### Computed formation energy, volume per atom and density across crystals that contain aluminium

This table summarizes formation energy, volume per atom and density of 15 crystals that contain aluminium, as computed at the PBEsol level with the unnamed code.

| crystal | formation energy (eV/atom) | volume per atom (Å³) | density (g/cm³) |
|---|---|---|---|
| AlGaBiAs (P3m1) | -0.080 | 27.07 | 5.8 |
| Al3Ni2Ag3 (P4mm) | -0.107 | 14.33 | 7.6 |
| AlGaBiP (P3m1) | -0.108 | 25.44 | 5.5 |
| Al5NiCu (R3m) | -0.157 | 14.21 | 4.3 |
| AlGaIn4As6 (P3m1) | -0.224 | 26.34 | 5.3 |
| AlGa4SbAs3P (Cm) | -0.296 | 23.25 | 4.9 |
| YAl4 (Imma) | -0.361 | 18.62 | 3.5 |
| Ti3Al2Mo (P-3m1) | -0.382 | 15.62 | 5.2 |
| Al5Ga2InAs2P6 (P1) | -0.446 | 21.52 | 3.5 |
| TaAlCo2 (Heusler) | -0.476 | 12.76 | 10.6 |
| TiAl6Ru3 (Amm2) | -0.533 | 14.00 | 6.1 |
| Hf3AlN (Cmcm) | -1.023 | 16.35 | 11.7 |
| Sc2AlGa2N5 (I-4m2) | -1.124 | 12.29 | 4.4 |
| ScAlN2 (P3m1) | -1.535 | 12.24 | 3.4 |
| Ba2NbAlO6 (P4/mmm) | -3.003 | 12.68 | 6.4 |

The data show a tendency for formation energy to be higher where volume per atom is larger. Compared with Al5NiCu, Al5Ga2InAs2P6 has a larger volume per atom (21.52 Å³ versus 14.21 Å³) and yet a lower formation energy (-0.446 eV/atom versus -0.157 eV/atom). The volume per atom barely separates TaAlCo2 (12.76 Å³) from Ba2NbAlO6 (12.68 Å³), whereas the formation energy does (-0.476 eV/atom versus -3.003 eV/atom). We find the smallest volume per atom for ScAlN2, 12.24 Å³, and the largest for AlGaBiAs, 27.07 Å³.